**Band gaps of crystals that contain oxygen**

Calculations with HSE06 in VASP provide the band gaps of the 9 crystals that contain oxygen compiled below. The crystal structures had been relaxed beforehand with PBEsol. Unlike the other quantities, the mean atomic mass is obtained from the formula rather than from the calculations.

```
crystal             band gap (eV)  mean atomic mass (u)
ZnSO4 (I-4)                  6.63                 26.91
Zr3TiO8 (Immm)               4.15                 37.46
Ti3GeO8 (C222)               4.00                 28.69
Ca2NiWO6 (Fm-3m)             3.44                 41.87
BaSrTiO4 (I4mm)              3.41                 48.12
Ti2GePbO6 (P4/mmm)           2.96                 47.16
NaNbO2 (P6_3/mmc)            2.30                 36.97
K2AgAuO4 (P-1)               1.66                 55.88
AlCuW2O8 (P2)                1.56                 48.85
```

- A higher mean atomic mass generally goes with a smaller band gap in this set.
- Comparing Ca2NiWO6 with NaNbO2 gives a counterexample. The mean atomic mass of Ca2NiWO6 (41.87 u) exceeds that of NaNbO2 (36.97 u), while the band gap of Ca2NiWO6 (3.44 eV) is larger than that of NaNbO2 (2.30 eV).
- Among the entries, the largest band gap belongs to ZnSO4, at 6.63 eV, and the smallest to AlCuW2O8, at 1.56 eV.